For 12 sheets that contain tellurium, the interlayer binding energy and minimum direct gap were calculated with PBE+D3(BJ) in VASP. The values are given below.

```
crystal,form,binding energy of the two layers (J/m²),minimum direct gap (eV)
Al2TeSe,"parallel, Se over Te",0.184,1.7
Sc2Te2Se,"parallel, Te over Sc",0.355,1.0
WTeS,"turned 180°, S over a hollow",0.530,0.6
GaInTeS,"turned 180°, S over Te",0.186,0.9
Bi2Te3,"turned 180°, Te over Bi",0.415,0.7
Bi2TeSe2,"parallel, Se over Se",0.216,1.1
GaTe,"parallel, Te over Te",0.188,1.5
MoTeSe,"parallel, Te over Mo",0.548,0.8
BiSbTe2S,"turned 180°, Te over Sb",0.407,0.6
WTeSe,"turned 180°, Te over Se",0.390,0.9
Ga2TeSe,"turned 180°, Te over a hollow",0.307,1.0
BiSbTe2Se,"parallel, Te over Se",0.434,0.5
```

Where the interlayer binding energy is higher, the minimum direct gap is mostly smaller. An exception is MoTeSe: its interlayer binding energy is higher than that of BiSbTe2S (0.548 J/m² against 0.407 J/m²), yet its minimum direct gap is larger (0.8 eV against 0.6 eV). A clear difference in the minimum direct gap (0.9 eV against 1.5 eV) is found between GaInTeS and GaTe, despite almost equal interlayer binding energies (0.186 J/m² against 0.188 J/m²).